## Calculated minimum direct gaps for crystals of four elements

The following table gives minimum direct gaps for 17 crystals of four elements, as calculated by the unnamed code at the r2SCAN0 level. Input structures: relaxed with r2SCAN. Mean atomic mass is derived from the formula, not from the calculations.

```
crystal,structure,minimum direct gap (eV),mean atomic mass (u)
Pb4Te2SeS,P4/mmm,0.98,149.38
CdAg2SnTe4,I-42m,1.37,119.66
CdAg2SiTe4,I-42m,1.92,108.33
In5SbAsP3,R3m,0.70,86.37
Al2In2SbAs3,Amm2,1.40,78.77
RbCa2AsSe,I-4m2,2.29,63.90
AlInBAs3,Cm,2.00,62.90
Ba2TiPbO6,P4/mmm,3.46,62.57
Ba2HfTiO6,P4/mmm,5.02,59.70
RbMg2AsSe,I-4m2,2.25,57.59
NaLaSn2O6,Fm-3m,4.76,49.53
ScInCdO4,R3m,3.71,48.03
Y2HfTiO7,Cm,5.46,46.92
AlInCdO4,R3m,3.70,45.46
Al5SbAsP3,R3m,2.35,42.45
Na2LiRh3O6,C2/m,4.60,38.14
AlGa2InO6,Cm,5.01,37.72
```

The largest value of minimum direct gap belongs to Y2HfTiO7 (5.46 eV), the smallest to In5SbAsP3 (0.70 eV). Minimum direct gap and mean atomic mass tend to move in opposite directions across the table.

The tendency does not hold for Ba2HfTiO6 compared with Al5SbAsP3. Although Ba2HfTiO6 has the larger minimum direct gap (5.02 eV, against 2.35 eV for Al5SbAsP3), its mean atomic mass of 59.70 u is higher than the 42.45 u of Al5SbAsP3. Mean minimum direct gap: 4.46 eV for the 8 crystals that contain oxygen, 1.70 eV for the rest.